### Point defects in crystals that contain arsenic: distance to the site's neighbours and change in volume per atom

For 18 point defects in crystals that contain arsenic I calculated the distance to the site's neighbours and change in volume per atom with r2SCAN, using the unnamed code, and collected the results in the table below.

| crystal | crystal structure | defect | mean distance to neighbours (Å) | change in volume (%) |
|---|---|---|---|---|
| Ga6AsP5 | P3m1 | 20% Ge | 2.4819 | 2.0 |
| Al3Sb2As | P3m1 | 12.5% Te | 2.7683 | 1.4 |
| AlGa3AsN3 | P3m1 | 5.56% C | 1.9762 | -0.2 |
| In8As5N3 | I-4m2 | Te-doped, cell of 32 atoms | 2.7838 | 1.9 |
| BaNi2As2O8 | R-3 | Ge-doped, cell of 52 atoms | 1.7656 | 0.3 |
| TaAs | I4_1md | Ti-doped, cell of 36 atoms | 2.5954 | -0.2 |
| Al4Ga3AsP6 | R3m | Pb-doped, cell of 42 atoms | 2.6751 | 2.1 |
| ZrRuAs | P-62m | Hf-doped, cell of 27 atoms | 3.0521 | -0.2 |
| Cd2As3I | C2/c | Te-doped, cell of 36 atoms | 2.8643 | -1.0 |
| AlGaIn2Sb3As | Cm | Sn-doped, cell of 32 atoms | 2.7951 | 1.0 |
| Al5Ga3AsP7 | R3m | B-doped, cell of 48 atoms | 2.0798 | -2.0 |
| InAs | zinc blende | 3.7% B | 2.2054 | -2.3 |
| GaIn3Sb2As2 | Pm | 12.5% Sn | 2.8872 | -0.2 |
| GaAs | wurtzite | Ni-doped, cell of 36 atoms | 2.3325 | -1.0 |
| AlAs | zinc blende | 12.5% Bi | 2.6255 | 4.5 |
| Ga6In2Sb3As5 | P3m1 | S-doped, cell of 48 atoms | 2.5327 | 0.4 |
| BeSnAsP | Cc | Al-doped, cell of 32 atoms | 2.3988 | 1.9 |
| In2AsP | R3m | Se-doped, cell of 28 atoms | 2.7370 | 1.5 |

- Of all the entries, InAs with 3.7% B has the smallest change in volume per atom (-2.3 %), while AlAs with 12.5% Bi has the largest (4.5 %).
- Distance to the site's neighbours and change in volume per atom don't seem to be connected in any obvious way here.
- With a distance to the site's neighbours of 2.5954 Å for Ti-doped TaAs and 2.6255 Å for AlAs with 12.5% Bi, the two are close in that respect, yet the change in volume per atom is quite different (-0.2 % versus 4.5 %).